The table below lists the volume per atom, maximum zone-centre phonon frequency without LO shift and minimum optical phonon frequency of 10 crystals of four elements, calculated with PET-OMAD-S in UPET 0.3.1.

| crystal | structure | volume per atom (Å³) | max. phonon at Γ, no LO shift (cm⁻¹) | min. optical phonon at Γ (cm⁻¹) |
|---|---|---|---|---|
| ZrHfNbN3 | Imm2 | 11.229 | 556 | 119.0 |
| Ta2VMoC4 | R-3m | 10.222 | 704 | 82.5 |
| CaSiAsP | I2_12_12_1 | 22.250 | 494 | 65.8 |
| Li2Mg3As2Se | P4/mmm | 18.489 | 398 | 51.3 |
| Li2CdSiTe4 | I-4 | 30.238 | 355 | 39.0 |
| NaLiCo2O4 | Pmm2 | 9.495 | 639 | -71.6 |
| KNaZn2F6 | Fm-3m | 13.033 | 537 | -101.5 |
| Li2TlBiCl6 | Fm-3m | 35.129 | 273 | -146.5 |
| Sc3InBN5 | I4mm | 10.908 | 1098 | -598.0 |
| LiTa2HO6 | R3 | 9.524 | 1255 | -1371.7 |

Where volume per atom is larger, maximum zone-centre phonon frequency without LO shift is usually lower. One exception: Sc3InBN5 has the larger volume per atom (10.908 Å³ against 9.495 Å³ for NaLiCo2O4), yet its maximum zone-centre phonon frequency without LO shift (1098 cm⁻¹) is higher than that of NaLiCo2O4 (639 cm⁻¹).

Imaginary phonon frequencies are reported in this table as negative values. A structure with one or more of them is not stable in this form.